**Computed longitudinal speed of sound, transverse speed of sound and maximum zone-centre phonon frequency without LO shift for a set of crystals that contain aluminium**

Listed below are 9 crystals that contain aluminium with their longitudinal speed of sound, transverse speed of sound and maximum zone-centre phonon frequency without LO shift, calculated in MACE at the MACE-MPA-0 level. Unlike the other columns, the mean atomic mass comes directly from the formula.

```
crystal	structure	longitudinal speed of sound (km/s)	transverse speed of sound (km/s)	max. phonon at Γ, no LO shift (cm⁻¹)	mean atomic mass (u)
YAl4Ga3N8	Cm	7.625	4.077	757.35	32
Al5As2P2N	R3m	6.263	2.678	671.00	36
Zn2Al5	C2/m	5.077	2.216	266.42	38
Al2Ga3InP6	P3m1	6.141	3.343	432.06	47
HfAl2PbO6	P4/mmm	6.022	3.482	840.99	54
TiTaAl3Co	Amm2	5.830	2.979	351.52	61
GaAlAs2	R3m	5.257	2.808	330.47	62
La2AlGa3Ni2	Amm2	4.484	2.526	274.59	79
AlGa3Sb3As	P3m1	4.215	2.322	293.53	85
```

In most cases, a higher maximum zone-centre phonon frequency without LO shift goes with a higher transverse speed of sound. The tendency does not hold for Al5As2P2N compared with TiTaAl3Co. Although the maximum zone-centre phonon frequency without LO shift of Al5As2P2N is higher, at 671.00 cm⁻¹ against 351.52 cm⁻¹, its transverse speed of sound of 2.678 km/s is lower than the 2.979 km/s of TiTaAl3Co. YAl4Ga3N8 shows the highest transverse speed of sound in the table, 4.077 km/s. The lowest transverse speed of sound, 2.216 km/s, belongs to Zn2Al5.

Not all of these crystals are necessarily possible to make. Calculations of this type cannot decide that, and some exist only on paper.